# Calculated mean nearest-neighbour distance and formation energy for crystals that contain molybdenum

Below you'll find the mean nearest-neighbour distance and formation energy of 19 crystals that contain molybdenum. Everything was calculated in SevenNet 0.13.0 at the SevenNet-l3i5 level. Just to be clear, the mean atomic mass comes from the formula, not from the calculations.

```
crystal         structure  mean atomic mass (u)  mean nearest-neighbour distance (Å)  formation energy (eV/atom)
CoMo2            fluorite                 83.61                                2.489                      0.5802
RuMoCN               P3m1                 55.76                                2.113                      0.1251
TaWMo2C4            P-6m2                 75.59                                2.105                      0.0101
WMo             CsCl type                139.90                                2.752                     -0.0390
NbMo3                Cmmm                 95.19                                2.717                     -0.0749
Co3Pt3Mo2           P-4m2                119.24                                2.630                     -0.1079
Mo2C                 Pbcn                 67.97                                2.108                     -0.1971
MnMoB8               P2/m                 23.74                                1.808                     -0.2142
CrMoN2             P4/mmm                 43.99                                2.119                     -0.2538
NiMoSi       half-Heusler                 60.91                                2.424                     -0.2906
Mo2As3               C2/m                 83.33                                2.536                     -0.3021
FeCoMo4B4            P4/m                 54.18                                2.125                     -0.4167
MoN             NiAs type                 54.98                                2.187                     -0.4253
MoN                P6_3mc                 54.98                                2.168                     -0.4325
WMoSi4               Cmmm                 65.36                                2.604                     -0.4418
WMoSi4             P4/mmm                 65.36                                2.610                     -0.4441
MnFeMo4B4            P4/m                 53.78                                2.136                     -0.4518
NiPt4Mo2Si5            Pm                 97.61                                2.429                     -0.5105
TaWMoP3             P-6m2                 92.28                                2.467                     -0.7523
```

As far as this table goes, mean atomic mass and formation energy look unrelated. If you split off the 3 crystals that contain cobalt, their average formation energy is 0.0185 eV/atom, compared with -0.2934 eV/atom for the others. With mean atomic mass at 83.61 u and 83.33 u, CoMo2 and Mo2As3 are practically twins there, but not in formation energy, where they have 0.5802 eV/atom and -0.3021 eV/atom.